# Values of mean nearest-neighbour distance, elastic constant C12 and shear modulus in a set of crystals with the rock-salt structure

All entries in the table come from MS2 calculations in VASP and give the mean nearest-neighbour distance, elastic constant C12 and shear modulus of 11 crystals with the rock-salt structure.

| crystal | mean nearest-neighbour distance (Å) | C12 (GPa) | shear modulus (GPa) |
|---|---|---|---|
| GaN | 2.103 | 172.7 | 157.1 |
| TaN | 2.193 | 154.0 | 116.4 |
| TaC | 2.224 | 139.6 | 226.4 |
| TiN | 2.117 | 129.5 | 203.7 |
| HfN | 2.248 | 118.0 | 165.9 |
| InN | 2.320 | 116.5 | 97.9 |
| HfC | 2.306 | 106.0 | 199.4 |
| InSb | 3.010 | 23.6 | 10.5 |
| SnSb | 3.036 | 21.0 | 29.5 |
| PbS | 2.964 | 17.2 | 33.1 |
| PbSe | 3.068 | 12.3 | 30.2 |

The mean nearest-neighbour distance is usually smaller where the elastic constant C12 is higher. Exceptions exist. One is TaN, whose elastic constant C12 of 154.0 GPa is higher than the 129.5 GPa of TiN, while its mean nearest-neighbour distance of 2.193 Å is larger than the 2.117 Å of TiN. Of all entries, PbSe has the largest mean nearest-neighbour distance, at 3.068 Å, and GaN the smallest mean nearest-neighbour distance, at 2.103 Å.